For 10 point defects in crystals that contain hafnium we calculated the outward shift of the neighbours, maximum gap near the Fermi level and maximum shift of a host atom with PBEsol, using VASP. The results are collected in the table below.

| crystal | crystal structure | defect | mean outward shift of neighbours (Å) | max. gap near the Fermi level (eV) | max. shift of a host atom (Å) |
|---|---|---|---|---|---|
| ZrHfSiGeO8 | I-4 | Zr-on-Hf antisite, cell of 48 atoms | 0.015 | 4.221 | 0.02 |
| ZrHfO4 | P-4m2 | Zr-on-Hf antisite, cell of 48 atoms | 0.017 | 4.189 | 0.02 |
| ZrHf2TiO8 | I-42m | Ti-on-Hf antisite, cell of 24 atoms | −0.162 | 3.115 | 0.25 |
| HfTiSi2O8 | P3 | O vacancy (site 3 of 4), cell of 35 atoms | −0.309 | 3.032 | 0.31 |
| HfTiO4 | I-4m2 | Hf-on-Ti antisite, −1.6% biaxial strain in the (001) plane, cell of 30 atoms | 0.081 | 2.687 | 0.10 |
| Zr2HfTiO8 | Immm | O vacancy (next to 1 Hf and 2 Zr), cell of 35 atoms | 0.002 | 2.291 | 0.07 |
| Hf2SiSnO8 | I-4m2 | Hf vacancy (8-fold site), cell of 23 atoms | 0.276 | 2.147 | 0.40 |
| Hf3Ti3N4O6 | Cm | Ti-on-Hf antisite (site 2 of 3), cell of 48 atoms | −0.070 | 1.884 | 0.08 |
| Hf2TiSnO8 | Immm | O vacancy (next to 1 Hf, 1 Sn and 1 Ti), cell of 23 atoms | −0.028 | 1.091 | 0.78 |
| HfTi2GeO8 | Cmm2 | O vacancy (site 1 of 4), cell of 23 atoms | 0.087 | 0.794 | 0.35 |

The largest maximum gap near the Fermi level in the table is that of the Zr-on-Hf antisite in ZrHfSiGeO8 (4.221 eV), and the smallest is that of the O vacancy in HfTi2GeO8 (0.794 eV). In general, the maximum gap near the Fermi level tends to be smaller where the maximum shift of a host atom is larger.

This tendency is not without exceptions. The Ti-on-Hf antisite in ZrHf2TiO8 has a larger maximum shift of a host atom than the O vacancy in Zr2HfTiO8 (0.25 Å against 0.07 Å), yet its maximum gap near the Fermi level is larger (3.115 eV against 2.291 eV). The mean maximum gap near the Fermi level is 3.454 eV for the 4 crystals that contain zirconium and 1.939 eV for those that do not.